Results for crystals of space group Cc that contain nitrogen: minimum direct gap, density and lattice parameter c

This section turns to 8 crystals of space group Cc that contain nitrogen, whose minimum direct gap, density and lattice parameter c were computed with PBEsol as implemented in VASP and are listed in the table that follows.

\begin{tabular}{lrrr}
\hline
crystal & minimum direct gap (eV) & density (g/cm³) & c (Å) \\
\hline
Ga3As2N & 0.2 & 5.70 & 6.356 \\
TiSiN2O & 2.5 & 2.82 & 5.089 \\
PNO & 5.5 & 2.65 & 4.635 \\
ZrSiN2O & 3.4 & 3.54 & 5.346 \\
SbNO & 1.6 & 4.18 & 5.263 \\
AsNO & 3.0 & 3.83 & 4.909 \\
Zr2N2O & 2.0 & 5.92 & 5.829 \\
HfSi2N4 & 2.0 & 6.51 & 5.681 \\
\hline
\end{tabular}

- In most cases, a crystal whose density is higher than that of another also has the larger lattice parameter c of the two, though some pairs depart from this pattern.
- The comparison between HfSi2N4 and Ga3As2N does not fit this picture. The density of HfSi2N4 is 6.51 g/cm³, higher than the 5.70 g/cm³ of Ga3As2N, but the lattice parameter c of HfSi2N4 is smaller, at 5.681 Å compared with 6.356 Å.
- The largest lattice parameter c in the table is found for Ga3As2N, namely 6.356 Å, and the smallest for PNO, namely 4.635 Å.